Below, 8 point defects in crystals that contain carbon are compared by their outward shift of the neighbours and maximum shift of a host atom, each calculated with PET-MAD-S 1.6 as implemented in UPET.

| crystal | crystal structure | defect | mean outward shift of neighbours (Å) | max. shift of a host atom (Å) |
|---|---|---|---|---|
| NbC | rock salt | C vacancy, cell of 31 atoms | 0.107 | 0.107 |
| SiC2 | P3m1 | Si-on-C antisite (site 3 of 4), −1.2% biaxial strain in the (0001) plane, cell of 24 atoms | 0.330 | 0.330 |
| ZrNbC2 | R-3m | Nb-on-Zr antisite, cell of 28 atoms | -0.043 | 0.045 |
| W2C | P-31m | C vacancy (site 2 of 2), cell of 26 atoms | -0.063 | 0.064 |
| HfTaC2 | R-3m | Hf vacancy, cell of 27 atoms | 0.052 | 0.105 |
| Si6GeC5 | Pmm2 | Ge-on-C antisite (site 3 of 3), cell of 48 atoms | 0.266 | 0.268 |
| Ta5NbC3N3 | Imm2 | N vacancy (next to 5 Ta), cell of 35 atoms | 0.004 | 0.100 |
| Ta2VC3 | P-3m1 | V-on-Ta antisite, cell of 24 atoms | -0.037 | 0.085 |

There is a general trend for the outward shift of the neighbours to be larger where the maximum shift of a host atom is larger. The C vacancy in W2C does not fit this tendency: its maximum shift of a host atom is larger than that of the Nb-on-Zr antisite in ZrNbC2 (0.064 Å against 0.045 Å), yet its outward shift of the neighbours is smaller (-0.063 Å against -0.043 Å).